Each row of the table is one of 14 crystals of space group Fm-3m that contain bromine. The columns give lattice parameter a, band gap, formation energy and density, calculated with PBEsol and the program GPAW.

```
crystal	a (Å)	band gap (eV)	formation energy (eV/atom)	density (g/cm³)
K2CuPbBr6	10.80	0.000	-1.1536	4.4
Cs2CdHgBr6	11.03	0.000	-1.2745	5.2
HfTiBr6	10.36	0.000	-1.2755	4.2
K2AgWBr6	10.57	0.000	-0.8558	4.8
K6Br3N	11.48	0.000	-0.8650	2.1
Na2AgSbBr6	10.96	0.552	-0.9304	3.8
CsRbCd2Br6	10.93	0.687	-1.3596	4.7
Cs2SnPbBr6	11.63	0.750	-1.3887	4.5
K2SnBr6	10.52	1.041	-1.3369	3.9
Rb2SnBr6	10.63	1.128	-1.3772	4.3
TiSnBr6	10.77	1.258	-1.0549	3.4
K3MoBr6	11.17	1.279	-1.3274	3.3
Cs2CdPbBr6	11.33	1.627	-1.4042	4.9
Li6CdBr8	10.93	3.199	-1.5431	4.0
```

Split the table into two groups. The 4 crystals that contain cadmium have a mean band gap of 1.378 eV. The others have a mean of 0.601 eV. There is a general trend between the band gap and the formation energy. It is not strict, but a larger band gap mostly means a lower formation energy.

An example against the trend is TiSnBr6 compared with CsRbCd2Br6. With 1.258 eV against 0.687 eV, TiSnBr6 has the larger band gap. Its formation energy, however, is higher: −1.0549 eV/atom against −1.3596 eV/atom. We find the same kind of exception for K3MoBr6 and Cs2SnPbBr6. Here K3MoBr6 has the larger band gap, 1.279 eV compared with 0.750 eV. Its formation energy should then follow the tendency. Instead, the formation energy of K3MoBr6 is higher, at −1.3274 eV/atom compared with −1.3887 eV/atom for Cs2SnPbBr6.